### Table of work function and density of states near the Fermi level for films that contain silicon

For 13 films that contain silicon, work function and density of states near the Fermi level were calculated with r2SCAN+rVV10 in VASP 6.6.1 and are given in the table. The structures used here came from an earlier relaxation with PBE.

```json
[
  {"crystal": "WSi2(100)", "crystal structure": "I4/mmm", "film": "9.7 Å", "work function (eV)": 5.05, "DOS within 0.2 eV of the Fermi level (states/eV per atom)": 0.5},
  {"crystal": "Ni2SiGe(100)", "crystal structure": "P2_1", "film": "14.0 Å", "work function (eV)": 4.74, "DOS within 0.2 eV of the Fermi level (states/eV per atom)": 0.4},
  {"crystal": "NiSi(001)", "crystal structure": "Pnma", "film": "8.5 Å", "work function (eV)": 4.66, "DOS within 0.2 eV of the Fermi level (states/eV per atom)": 0.5},
  {"crystal": "WSiGe(001)", "crystal structure": "Cmcm", "film": "11.6 Å", "work function (eV)": 4.45, "DOS within 0.2 eV of the Fermi level (states/eV per atom)": 0.6},
  {"crystal": "NbWSi4(010)", "crystal structure": "Cmmm", "film": "8.0 Å", "work function (eV)": 4.44, "DOS within 0.2 eV of the Fermi level (states/eV per atom)": 0.4},
  {"crystal": "Hf2CoPtSi2(110)", "crystal structure": "–", "film": "8 Å, Pt at the surface", "work function (eV)": 4.39, "DOS within 0.2 eV of the Fermi level (states/eV per atom)": 0.7},
  {"crystal": "Ta2NbSiC2(110)", "crystal structure": "I4mm", "film": "4.4 Å", "work function (eV)": 4.35, "DOS within 0.2 eV of the Fermi level (states/eV per atom)": 0.5},
  {"crystal": "TiNbSi4(110)", "crystal structure": "F222", "film": "8.4 Å", "work function (eV)": 4.30, "DOS within 0.2 eV of the Fermi level (states/eV per atom)": 0.4},
  {"crystal": "VSi2(0001)", "crystal structure": "P6_222", "film": "6.4 Å", "work function (eV)": 4.29, "DOS within 0.2 eV of the Fermi level (states/eV per atom)": 1.0},
  {"crystal": "Ta2NbSi6(001)", "crystal structure": "C222", "film": "6.6 Å", "work function (eV)": 4.27, "DOS within 0.2 eV of the Fermi level (states/eV per atom)": 0.8},
  {"crystal": "TiVSi4(001)", "crystal structure": "P2/c", "film": "4.1 Å", "work function (eV)": 3.90, "DOS within 0.2 eV of the Fermi level (states/eV per atom)": 0.6},
  {"crystal": "HfCoSi(110)", "crystal structure": "–", "film": "8 Å, Co at the surface", "work function (eV)": 3.84, "DOS within 0.2 eV of the Fermi level (states/eV per atom)": 0.7},
  {"crystal": "SrSi(001)", "crystal structure": "Cmcm", "film": "6.1 Å", "work function (eV)": 3.11, "DOS within 0.2 eV of the Fermi level (states/eV per atom)": 1.1}
]
```

The largest work function was found for WSi2(100), at 5.05 eV. The smallest work function was that of SrSi(001), at 3.11 eV. In most pairs of crystals, the one with the larger work function had the lower density of states near the Fermi level. The comparison of WSiGe(001) with TiNbSi4(110) ran the other way. With 4.45 eV against 4.30 eV, WSiGe(001) had the larger work function, yet its density of states near the Fermi level of 0.6 states/eV per atom was higher than the 0.4 states/eV per atom of TiNbSi4(110).